Elastic constant C44, elastic constant C33 and lattice parameter a of crystals of space group R3m that contain phosphorus

Calculations with PET-MAD-S 1.6+D3(BJ) in UPET provide the elastic constant C44, elastic constant C33 and lattice parameter a of 11 crystals of space group R3m that contain phosphorus, which are given in the table below.

| crystal | C44 (GPa) | C33 (GPa) | a (Å) |
|---|---|---|---|
| B7Sb4P3 | 94.34 | 330 | 3.486 |
| GaBP2 | 76.38 | 292 | 3.500 |
| ZnAlPS | 37.32 | 155 | 3.829 |
| Ga5AsP4 | 42.82 | 162 | 3.862 |
| Zn2PBr | 10.94 | 55 | 3.967 |
| Al2GaIn2P5 | 34.85 | 151 | 3.969 |
| Ga5Sb2P3 | 35.79 | 144 | 4.017 |
| AlGaSbP | 31.67 | 138 | 4.069 |
| In5As2P3 | 23.81 | 115 | 4.207 |
| In7Sb4P3 | 20.32 | 98 | 4.395 |
| In5Sb3P2 | 20.78 | 98 | 4.406 |

In5Sb3P2 shows the largest lattice parameter a in the table (4.406 Å), while the smallest belongs to B7Sb4P3 (3.486 Å). In general, a larger lattice parameter a goes together with a lower elastic constant C33. Not every pair follows this pattern. For AlGaSbP the lattice parameter a is 4.069 Å and for Zn2PBr it is 3.967 Å, so AlGaSbP has the larger lattice parameter a, yet the elastic constant C33 of AlGaSbP, 138 GPa, is higher than the 55 GPa of Zn2PBr. Separating the 4 crystals that contain indium from the others gives mean lattice parameters a of 4.244 Å and 3.819 Å, respectively.